## Films with (010) faces that contain silicon: work function and density of states near the Fermi level

This entry gives work function and density of states near the Fermi level for 11 films with (010) faces that contain silicon. The values come from PBE calculations in SIESTA 5.4.2. The calculations use structures relaxed beforehand with PBEsol.

```
crystal          crystal structure                    film  work function (eV)  DOS within 0.2 eV of the Fermi level (states/eV per atom)
Ti2SiGe(010)                 P-6m2                   7.0 Å               3.053                                                      1.059
TiSi(010)                     Cmmm                   8.3 Å               3.303                                                      0.848
NiPdSiGe(010)               P2_1/m                   5.2 Å               4.333                                                      0.396
ScVSi2Ge2(010)                Amm2                   5.4 Å               4.000                                                      0.766
CoPtSi2(010)                Pmc2_1                  17.7 Å               4.553                                                      0.296
TaWSi2Ge2(010)                Amm2                   4.6 Å               4.322                                                      0.767
Ti2CoPtSi2(010)             P2_1/m                   5.6 Å               4.341                                                      0.955
ScCoSi(010)                   Pnma                   5.9 Å               3.687                                                      0.674
Ti2NiPtSi2(010)             P2_1/m                   3.7 Å               4.310                                                      0.753
Si2GeC(010)                     Cm                   5.2 Å               4.512                                                      0.204
Ti2VSi3(010)                     –  12 Å, V at the surface               3.679                                                      0.798
```

Work function ranges from 3.053 eV for Ti2SiGe(010) to 4.553 eV for CoPtSi2(010). Work function and density of states near the Fermi level tend to move in opposite directions. Where the work function is larger, the density of states near the Fermi level is mostly lower. Ti2CoPtSi2(010) goes against this: its work function is larger than that of ScCoSi(010) (4.341 eV against 3.687 eV), yet its density of states near the Fermi level is higher (0.955 states/eV per atom against 0.674 states/eV per atom).